This table contains effective electron mass and mean nearest-neighbour distance of 15 crystals that contain oxygen. The values come from TPSS calculations run in VASP.

```
crystal,electron mass (mₑ),mean nearest-neighbour distance (Å)
SnO2 (Pbca),0.18,2.0711
Sr2TiPbO6 (P4/mmm),0.20,2.1632
SiGe2SnO8 (Imm2),0.24,1.8592
HfTiSn2O6 (Fm-3m),0.24,2.1463
CaZn3O4 (I-42m),0.26,2.0241
HfZnO3 (R3c),0.38,2.0249
Ba2TaInO6 (P4/mmm),0.46,2.1919
Hf2N2O (P-3m1),0.52,2.1614
BeSO4 (I-4),0.62,1.5057
Y4Hf3SnO14 (R-3m),0.63,2.1227
BaSrZrTiO6 (Pmm2),0.65,2.1341
HfSi2GeO8 (P3),0.68,1.6596
BaCaHf2O6 (Amm2),0.68,2.1648
HfO2 (Pbca),0.92,2.0517
Ba3HfTi2O9 (Amm2),1.78,2.1241
```

Sorting the entries by mean nearest-neighbour distance does not produce any clear trend in effective electron mass. With almost equal mean nearest-neighbour distance values, 2.1463 Å for HfTiSn2O6 and 2.1241 Å for Ba3HfTi2O9, the two differ clearly in effective electron mass: 0.24 mₑ against 1.78 mₑ.